### Values of band gaps for crystals that contain oxygen

The table lists the band gaps of 18 crystals that contain oxygen, calculated with mBJ in VASP 6.6.1. Before these calculations, the structures were relaxed with HSE06. The mean atomic mass comes from the formula, not from the calculations.

| crystal | band gap (eV) | mean atomic mass (u) |
|---|---|---|
| W3MoO12 (I4mm) | 1.3 | 52 |
| SiPbO3 (cubic perovskite) | 2.3 | 57 |
| CuScO2 (R-3m) | 2.4 | 35 |
| MgVO2 (C2/m) | 2.4 | 27 |
| In2O3 (R-3c) | 3.2 | 56 |
| NbTlO4 (P2/c) | 3.3 | 60 |
| ZnGeO3 (R3c) | 3.4 | 37 |
| LaAgO2 (R-3m) | 3.5 | 70 |
| Ba2LaNbO6 (C2/m) | 4.1 | 60 |
| Ba2ScTaO6 (Fm-3m) | 4.3 | 60 |
| LaTaO4 (Cmc2_1) | 4.4 | 64 |
| ZrO2 (rutile) | 4.6 | 41 |
| Ta2O5 (C2/m) | 4.6 | 63 |
| ZrSnO4 (I-4m2) | 4.9 | 46 |
| Y3InO6 (R3) | 5.7 | 48 |
| HfO2 (Pca2_1) | 6.1 | 70 |
| GeO2 (P4_12_12) | 6.3 | 35 |
| Hf2SiGeO8 (I-4m2) | 7.2 | 49 |

The band gap of Hf2SiGeO8, 7.2 eV, is the largest in the table, and that of W3MoO12, 1.3 eV, is the smallest. In this table, the mean atomic mass and the band gap show no clear connection.